Mean nearest-neighbour distance, formation energy and band gap of crystals of space group Imm2 that contain selenium

The table lists the mean nearest-neighbour distance, formation energy and band gap of 8 crystals of space group Imm2 that contain selenium, calculated with rev-vdW-DF2 in VASP.

```
crystal     mean nearest-neighbour distance (Å)  formation energy (eV/atom)  band gap (eV)
W3SnSe8                                   2.567                      −0.303          0.000
TaMo3Se8                                  2.552                      −0.707          0.000
Nb2WMoSe8                                 2.573                      −0.734          0.000
Sn4SeS3                                   2.638                      −0.553          0.281
Ge3PbSe2S2                                2.623                      −0.339          0.340
Ge4SeS3                                   2.423                      −0.319          0.409
WMo3Se8                                   2.541                      −0.651          0.838
Pb4SeS3                                   2.746                      −0.599          0.942
```

Among the crystals listed, the formation energy gives no clear indication of the band gap. For Ge4SeS3 0.409 eV, Sn4SeS3 0.281 eV, Pb4SeS3 0.942 eV, which differ only in one element taken from successive periods of the same group, the band gap varies without a steady trend.